This report covers 13 crystals of space group Fm-3m. Their elastic constant C44, longitudinal speed of sound, elastic constant C12 and elastic constant C11 were obtained from PET-OMat-S calculations carried out in UPET 0.3.1 and are given in the following table.

```json
[
  {"crystal": "Rb2TaCl6", "C44 (GPa)": 7.51, "longitudinal speed of sound (km/s)": 2.381, "C12 (GPa)": 10, "C11 (GPa)": 17},
  {"crystal": "Cs2CuPbBr6", "C44 (GPa)": 9.94, "longitudinal speed of sound (km/s)": 2.631, "C12 (GPa)": 21, "C11 (GPa)": 30},
  {"crystal": "BaLaNi2S6", "C44 (GPa)": 11.46, "longitudinal speed of sound (km/s)": 4.634, "C12 (GPa)": 60, "C11 (GPa)": 129},
  {"crystal": "AgAu7", "C44 (GPa)": 15.97, "longitudinal speed of sound (km/s)": 2.860, "C12 (GPa)": 124, "C11 (GPa)": 134},
  {"crystal": "CoSnF6", "C44 (GPa)": 16.69, "longitudinal speed of sound (km/s)": 5.717, "C12 (GPa)": 26, "C11 (GPa)": 178},
  {"crystal": "Cd6Mo", "C44 (GPa)": 47.84, "longitudinal speed of sound (km/s)": 3.889, "C12 (GPa)": 52, "C11 (GPa)": 112},
  {"crystal": "BaSrRu2O6", "C44 (GPa)": 69.24, "longitudinal speed of sound (km/s)": 6.006, "C12 (GPa)": 110, "C11 (GPa)": 239},
  {"crystal": "Ba2MnWO6", "C44 (GPa)": 72.66, "longitudinal speed of sound (km/s)": 5.371, "C12 (GPa)": 88, "C11 (GPa)": 183},
  {"crystal": "Sr2VSbO6", "C44 (GPa)": 81.30, "longitudinal speed of sound (km/s)": 6.483, "C12 (GPa)": 120, "C11 (GPa)": 213},
  {"crystal": "Cu7Rh", "C44 (GPa)": 85.03, "longitudinal speed of sound (km/s)": 4.918, "C12 (GPa)": 138, "C11 (GPa)": 189},
  {"crystal": "CoNi7", "C44 (GPa)": 132.28, "longitudinal speed of sound (km/s)": 5.962, "C12 (GPa)": 156, "C11 (GPa)": 273},
  {"crystal": "Fe3Si", "C44 (GPa)": 141.73, "longitudinal speed of sound (km/s)": 6.544, "C12 (GPa)": 155, "C11 (GPa)": 264},
  {"crystal": "Ir7W", "C44 (GPa)": 246.17, "longitudinal speed of sound (km/s)": 5.330, "C12 (GPa)": 243, "C11 (GPa)": 548}
]
```

On the whole, longitudinal speed of sound and elastic constant C11 move in the same direction across the table, although individual crystals depart from this. The comparison of Sr2VSbO6 with Ir7W runs against this tendency. Although the longitudinal speed of sound of Sr2VSbO6 is higher, at 6.483 km/s compared with 5.330 km/s, its elastic constant C11 of 213 GPa is lower than the 548 GPa of Ir7W. Taking separately the 3 crystals that contain oxygen, one obtains a mean longitudinal speed of sound of 5.953 km/s. The other crystals give a mean of 4.487 km/s.